The table below lists the longitudinal speed of sound, elastic constant C12 and lattice parameter c of 9 crystals of space group P-62m that contain palladium, which I calculated with MACE-MPA-0 in MACE 0.3.16.

```
crystal,longitudinal speed of sound (km/s),C12 (GPa),c (Å)
PdWGe,5.1,201.74,3.768
NiPdGe,4.4,178.69,3.014
ZrPdSi,5.8,95.41,3.890
ScPdSi,5.9,68.13,3.844
TaPdSi,5.3,138.72,3.805
Zr3Al3Cu2Pd,5.4,65.67,4.036
LaInPd,3.5,41.81,4.222
NbPdSi,5.9,136.10,3.762
Pd6Si2Ge,4.8,154.72,3.577
```

I get the largest lattice parameter c for LaInPd, at 4.222 Å, and the smallest lattice parameter c for NiPdGe, at 3.014 Å. Sorting by elastic constant C12 roughly reverses the order by lattice parameter c, since higher elastic constants C12 tend to come with smaller lattice parameters c. I note PdWGe against Pd6Si2Ge as an exception: the elastic constant C12 is 201.74 GPa vs. 154.72 GPa, so the elastic constant C12 of PdWGe is higher, while its lattice parameter c, 3.768 Å, is larger than the 3.577 Å I get for Pd6Si2Ge.